## Crystals that contain iodine: density and band gap

We now look at 17 crystals that contain iodine. Their density and band gap, as given below, come from TPSS calculations carried out in VASP. We should keep in mind that the mean atomic mass comes from the formula alone, not from the calculations.

| crystal | mean atomic mass (u) | density (g/cm³) | band gap (eV) |
|---|---|---|---|
| CsNaPdI2Br4 (I-4m2) | 92.9 | 4.352 | 0.5 |
| K2PtI6 (Fm-3m) | 115.0 | 4.616 | 0.6 |
| InI (CsCl type) | 120.9 | 5.524 | 0.8 |
| Cs2PdI2Br4 (I4/mmm) | 105.1 | 4.568 | 0.8 |
| MgAlSe2I (P2/m) | 67.2 | 3.978 | 1.3 |
| Rb2TeI6 (Fm-3m) | 117.8 | 4.108 | 1.5 |
| TlI (CsCl type) | 165.6 | 7.267 | 1.7 |
| NaI (CsCl type) | 74.9 | 3.748 | 2.5 |
| RbI (CsCl type) | 106.2 | 3.888 | 3.7 |
| BaI2 (fluorite) | 130.4 | 4.495 | 3.9 |
| NaI (rock salt) | 74.9 | 3.611 | 3.9 |
| Na4I3Br (Pm-3m) | 69.1 | 3.466 | 4.0 |
| CsI (CsCl type) | 129.9 | 4.250 | 4.0 |
| Na2IBr (P4/mmm) | 63.2 | 3.347 | 4.1 |
| Na4IBr3 (Pm-3m) | 57.3 | 3.244 | 4.2 |
| KI (rock salt) | 83.0 | 2.912 | 4.2 |
| LiI (rock salt) | 66.9 | 4.275 | 4.4 |

- Crystals with a higher density mostly have a smaller band gap, although this is a tendency rather than a strict rule.
- An exception appears with LiI and NaI (rock salt). The band gap of LiI is larger (4.4 eV, against 3.9 eV for NaI (rock salt)), even though LiI has the higher density (4.275 g/cm³, against 3.611 g/cm³).
- We see the same kind of departure when comparing TlI with CsNaPdI2Br4. Here TlI has the higher density, 7.267 g/cm³ as opposed to 4.352 g/cm³, and yet its band gap (1.7 eV) is larger than that of CsNaPdI2Br4 (0.5 eV).
- The density of Cs2PdI2Br4 (4.568 g/cm³) is close to that of BaI2 (4.495 g/cm³). Their band gap, however, is quite different, 0.8 eV for Cs2PdI2Br4 and 3.9 eV for BaI2.